The maximum lasting d-shell moment and maximum instantaneous d-shell moment below are computed values. We got them with PBEsol+DMFT in w2dynamics, for 17 crystals that contain manganese. The geometries here were relaxed with PBEsol first. These calculations used them as they were. DMFT describes the paramagnet at 600 K. The mean atomic mass is here for reference. It's fixed by the formula, not computed.

| crystal | structure | max. lasting moment of a d shell (μB) | mean atomic mass (u) | max. instantaneous moment of a d shell (μB) |
|---|---|---|---|---|
| MnSe | NiAs type | 4.01 | 66.95 | 4.10 |
| MnAu5 | Cmmm | 3.90 | 173.30 | 3.97 |
| MnAg3 | P4/mmm | 3.85 | 94.64 | 3.91 |
| MnRh2Si | I4/mmm | 3.77 | 72.21 | 3.89 |
| MnGaNi2 | I4/mmm | 3.35 | 60.51 | 3.53 |
| MnNi3 | Cu3Au type | 3.34 | 57.75 | 3.54 |
| Ba2TiMnSe6 | P-3m1 | 2.97 | 85.13 | 3.24 |
| MnCoF6 | R-3 | 2.96 | 28.48 | 3.08 |
| Mn4Co2SiGe | P-4m2 | 2.83 | 54.79 | 3.14 |
| MnCo2Sn3 | Imma | 2.77 | 88.16 | 3.07 |
| MnSn2 | P4/mmm | 2.74 | 97.45 | 3.08 |
| MnZn2 | P4/mmm | 2.72 | 61.90 | 3.03 |
| Mn3Fe3Ge2 | Pmmm | 2.59 | 59.70 | 2.95 |
| BaMn2Si2 | I4/mmm | 2.13 | 60.68 | 2.73 |
| Mn3Ge | Cu3Au type | 1.92 | 59.36 | 2.61 |
| Mn8N | Fm-3m | 1.21 | 50.39 | 2.45 |
| MnB | Cmcm | 1.07 | 32.87 | 2.15 |

Now compare the maximum instantaneous d-shell moment with the maximum lasting d-shell moment. A larger maximum instantaneous d-shell moment mostly comes with a larger maximum lasting d-shell moment. The trend isn't perfect. Compare MnNi3 with MnGaNi2. Maximum instantaneous d-shell moment: 3.54 μB and 3.53 μB. Maximum lasting d-shell moment: 3.34 μB and 3.35 μB. So MnNi3 has the larger maximum instantaneous d-shell moment, but its maximum lasting d-shell moment is smaller. For the maximum lasting d-shell moment, the two ends are MnSe at 4.01 μB and MnB at 1.07 μB.